### The density and volume per atom of crystals that contain gallium from calculation

Each of the 20 crystals that contain gallium in the table has been treated with PET-OMAD-S in UPET, and the density and volume per atom given there are the results of these calculations.

```
crystal               density (g/cm³)  volume per atom (Å³)
HfGa2 (I4_1/amd)                10.38                  16.9
Nb6AlGa (Pm-3)                   8.03                  16.9
YGa5Co (P4/mmm)                  7.08                  16.6
GaSn (NiAs type)                 6.63                  23.6
GaIn3Cu4O8 (P2/m)                6.38                  13.0
GaAlN2 (C2/m)                    5.84                   8.9
Sc2Al2Ga2InN7 (Imm2)             5.79                  10.2
Y2AlGa2N5 (Cm)                   5.79                  11.9
La3GaBr3 (Pm-3m)                 5.42                  31.8
AlGa2In2Sb5 (I-4m2)              5.39                  31.0
Ga3InAs3P (Pm)                   5.16                  23.3
LiGaGe (P6_3mc)                  4.89                  16.9
Ga4InSbP4 (R3m)                  4.68                  22.7
AlGaSbP (P222_1)                 4.28                  24.2
Al2Ga (Immm)                     4.15                  16.5
GaCdSbS4 (I-4)                   4.15                  24.7
Al3Ga2SbAs2P2 (Cm)               4.03                  22.8
Al2GaIn3P6 (P3m1)                3.97                  22.8
SrLi2Ga2 (I4/mmm)                3.73                  21.4
ScAl2GaB2N6 (Cm)                 3.70                  10.3
```

In this set, knowing the density of a crystal says little about its volume per atom. Density is the mean atomic mass divided by the volume per atom. With the mass in u and the volume in Å³, multiplying by 1.6605 gives g/cm³. At the upper end of the density values stands HfGa2 with 10.38 g/cm³. The lower end is held by ScAl2GaB2N6, with 3.70 g/cm³. Despite an almost equal density, 3.73 g/cm³ for SrLi2Ga2 and 3.70 g/cm³ for ScAl2GaB2N6, the two crystals show a distinctly different volume per atom: 21.4 Å³ and 10.3 Å³, respectively.